## Chlorine-doped crystals: calculated maximum gap near the Fermi level and distance to the site's neighbours

The table below lists the maximum gap near the Fermi level and distance to the site's neighbours of 11 chlorine-doped crystals, all calculated with r2SCAN in VASP.

```
crystal,crystal structure,defect,max. gap near the Fermi level (eV),mean distance to neighbours (Å)
SnS2,–,"Cl-doped, sheet, cell of 36 atoms",1.87,2.7729
Ba3Zr2O7,I4/mmm,"Cl-doped, cell of 24 atoms",3.78,2.6992
Rb2MoO4,C2/m,"Cl-doped, cell of 28 atoms",3.13,2.3754
MgZnSe2,P3m1,"Cl-doped, cell of 36 atoms",2.14,2.6806
NaTlO2,R-3m,"Cl-doped, cell of 28 atoms",0.93,2.6757
ZrO2,rutile,"Cl-doped, cell of 24 atoms",3.86,2.5441
GaSe,–,"Cl-doped, sheet, cell of 36 atoms",2.15,2.5375
Sn2SeS3,Imm2,"Cl-doped, cell of 24 atoms",0.89,2.7914
GaSb3Te2Se4,–,"Cl-doped, sheet, cell of 20 atoms",0.65,2.9952
AlInCu2O4,P2/m,"Cl-doped, cell of 32 atoms",1.04,2.5734
Pb2SeS,P4/nmm,"Cl-doped, cell of 32 atoms",0.43,3.1512
```

The maximum gap near the Fermi level spans a range from 0.43 eV for Cl-doped Pb2SeS to 3.86 eV for Cl-doped ZrO2. On the whole, the distance to the site's neighbours is smaller in crystals whose maximum gap near the Fermi level is larger, although not in every case. A counterexample is provided by Cl-doped Ba3Zr2O7 and Cl-doped AlInCu2O4. With a maximum gap near the Fermi level of 3.78 eV, Cl-doped Ba3Zr2O7 lies above Cl-doped AlInCu2O4 at 1.04 eV, but its distance to the site's neighbours, at 2.6992 Å, is larger than the 2.5734 Å found for Cl-doped AlInCu2O4.